The table holds calculated work function and density of states near the Fermi level. It covers 8 films that contain nitrogen. The method is AM05, and the program is SIESTA. Before these calculations, all structures had been relaxed with r2SCAN.

```
crystal           crystal structure    film  work function (eV)  DOS within 0.2 eV of the Fermi level (states/eV per atom)
HfTiN(010)                     Cmmm   3.7 Å                 3.2                                                      0.972
ScCu2N2Cl(11-20)              P-6m2   9.5 Å                 4.5                                                      0.721
ZrHfN(100)                     Cmmm  11.2 Å                 2.9                                                      0.713
Ba2N(11-20)                    R-3m   5.9 Å                 0.4                                                      0.535
Nb3CN2(001)                    Immm  18.8 Å                 3.0                                                      0.432
SrCaN(110)                     P2/m   6.3 Å                 0.8                                                      0.425
Hf6CN5(100)                    C2/m   6.8 Å                 2.1                                                      0.263
HfMoN2(11-20)                 P-6m2   5.4 Å                 3.3                                                      0.250
```

The density of states near the Fermi level ranges from 0.250 states/eV per atom for HfMoN2(11-20) to 0.972 states/eV per atom for HfTiN(010). In this table, work function and density of states near the Fermi level show no clear relation.